# Results for films that contain indium: ionisation energy and band gap

The following table gives 10 films that contain indium together with their ionisation energy and band gap, as obtained from PBEsol calculations run in VASP 6.6.1. The structures themselves come from an earlier relaxation with LDA, not from the method used for the properties.

```
crystal,crystal structure,film,ionisation energy (eV),band gap (eV)
ScInO3(10-11),R-3,13.2 Å,6.10,2.43
InGaZnO4(11-20),R3m,8.2 Å,5.99,1.47
ScInCdO4(11-20),R3m,8.5 Å,5.43,1.64
GaInN2(11-20),P3m1,5.0 Å,5.27,0.64
Ga2InAs3(100),Imm2,4.1 Å,5.16,1.49
AlGaInAs3(11-20),P3m1,8.1 Å,5.10,1.02
ScIn3Te4(100),I-42m,8.3 Å,5.04,0.59
AlIn3As4(010),Cm,10.5 Å,4.99,0.75
AlInSbAs(11-20),P3m1,6.4 Å,4.98,0.38
In3As2P(100),C2,18.9 Å,4.92,0.59
```

Of all the crystals in the table, ScInO3(10-11) has the highest ionisation energy, at 6.10 eV, and In3As2P(100) the lowest ionisation energy, at 4.92 eV. Crystals with a larger band gap tend to have a higher ionisation energy as well, although the trend is not strict. Not every pair follows this pattern. Compare AlGaInAs3(11-20) and GaInN2(11-20): AlGaInAs3(11-20) has the larger band gap, 1.02 eV to 0.64 eV, and still its ionisation energy, 5.10 eV, is lower than the 5.27 eV of GaInN2(11-20).